We calculated the surface energy and electron affinity of 9 films with (010) faces that contain oxygen with PBE, using GPAW 26.7.0, and collected the results in the table below.

| crystal | crystal structure | film | surface energy (J/m²) | electron affinity (eV) |
|---|---|---|---|---|
| GeSe2O6(010) | P2_1/c | 7.0 Å | 0.5 | 4.2 |
| Ta2O5(010) | Cmmm | 13.1 Å | 0.6 | 4.6 |
| GeSnO4(010) | Cmmm | 13.3 Å | 0.9 | 6.6 |
| Sr2ZnWO6(010) | P2_1/c | 11.4 Å | 1.0 | 3.6 |
| NaNO2(010) | Imm2 | 13.7 Å | 0.3 | 4.3 |
| ZrHfO4(010) | Pc | 15.9 Å | 1.2 | 3.5 |
| ZrHf2TiO8(010) | Cmm2 | 10.2 Å | 0.9 | 5.3 |
| SiGeO4(010) | P2_1/c | 6.6 Å | 0.9 | 5.6 |
| GeO2(010) | Pbcn | 8.1 Å | 1.3 | 6.5 |

Within this set of crystals, the electron affinity showed no clear dependence on the surface energy. Among these crystals, the surface energy was highest for GeO2(010), with 1.3 J/m², and lowest for NaNO2(010), with 0.3 J/m².